Here we turn to 8 point defects in crystals that contain carbon. Their defect formation energy and density of states near the Fermi level, as calculated with LDA in CP2K, are listed in the table that follows.

\begin{tabular}{lrrrr}
\hline
crystal & crystal structure & defect & defect formation energy (eV) & DOS within 0.4 eV of the Fermi level (states/eV per atom) \\
\hline
Ge2Sn3C & P3m1 & Ge-on-C antisite, cell of 24 atoms & -2.953 & 0.11 \\
Si2Ge5C & P3m1 & Ge-on-C antisite, −0.5\% biaxial strain in the (0001) plane, cell of 32 atoms & -2.515 & 0.09 \\
Si2GeC & P-4m2 & Si-on-Ge antisite, cell of 32 atoms & -0.188 & 0.16 \\
Ge3C & P3m1 & Ge vacancy (next to 1 C), cell of 35 atoms & -0.184 & 0.15 \\
Mo2BC & R-3m & C interstitial, cell of 29 atoms & 1.909 & 0.50 \\
Ti2CN & R-3m & C-on-N antisite, +1.5\% biaxial strain in the (0001) plane, cell of 28 atoms & 2.580 & 0.29 \\
Si2C & P3m1 & C-on-Si antisite (next to 4 C), cell of 24 atoms & 3.844 & 0.22 \\
Ti5CN4 & C2/m & Ti vacancy (next to 6 N), cell of 29 atoms & 4.381 & 0.29 \\
\hline
\end{tabular}

In most cases, a crystal with a higher density of states near the Fermi level also has a higher defect formation energy, though this should be read as a tendency rather than a strict rule. Looking closely, the C interstitial in Mo2BC and the C-on-Si antisite in Si2C do not fit the pattern. The density of states near the Fermi level is 0.50 states/eV per atom for the C interstitial in Mo2BC and 0.22 states/eV per atom for the C-on-Si antisite in Si2C, while the defect formation energy is 1.909 eV for the C interstitial in Mo2BC and 3.844 eV for the C-on-Si antisite in Si2C, so the defect formation energy of the C interstitial in Mo2BC is lower. Among the crystals, 4 contain germanium. Their defect formation energy averages -1.460 eV, and that of the others averages 3.179 eV. In the table, the Ti vacancy in Ti5CN4 has the highest defect formation energy and the Ge-on-C antisite in Ge2Sn3C the lowest, with values of 4.381 eV and -2.953 eV respectively. The energies listed are those of neutral defects, where atoms are exchanged with the pure elements.